Calculations with PBEsol, run in GPAW 26.7.0, provide the volume per atom, density and formation energy of the 12 crystals that contain nickel listed below. The mean atomic mass is obtained from the formula, not from the computational results.

```
crystal         structure  mean atomic mass (u)  volume per atom (Å³)  density (g/cm³)  formation energy (eV/atom)
Ta2Ni        antifluorite                 140.2                 16.99            13.70                       0.345
NiMo5               P-6m2                  89.7                 14.74            10.11                       0.333
CoNi            CsCl type                  58.8                 10.62             9.20                       0.172
In2NiAg              P3m1                  99.1                 18.50             8.89                       0.163
La3Ni2                R-3                 106.8                 24.13             7.35                      -0.228
CoNiGe4            P4/mmm                  68.0                 14.79             7.64                      -0.245
VNiTe4             P2_1/m                 103.3                 23.67             7.25                      -0.281
NiPd2RuGe2         P4/nmm                  86.3                 14.16            10.12                      -0.303
CoNiSi2Ge2         P4/mmm                  53.2                 13.76             6.42                      -0.378
Co2Ni2SiGe             Pm                  56.0                 10.90             8.53                      -0.424
ZrTi2NiSi4             Pm                  44.7                 15.05             4.94                      -0.615
Zr4Ni4Si3Ge            Pm                  63.0                 14.75             7.10                      -0.958
```

The volume per atom ranges from 10.62 Å³ for CoNi to 24.13 Å³ for La3Ni2. A higher mean atomic mass is usually accompanied by a larger volume per atom in this table. Not every pair follows the trend. NiPd2RuGe2, whose mean atomic mass is higher than that of ZrTi2NiSi4 (86.3 u versus 44.7 u), has a volume per atom of 14.16 Å³, which is smaller than the 15.05 Å³ found for ZrTi2NiSi4. For the 4 crystals that contain cobalt, the volume per atom averages 12.52 Å³. The other crystals have a mean value of 17.75 Å³.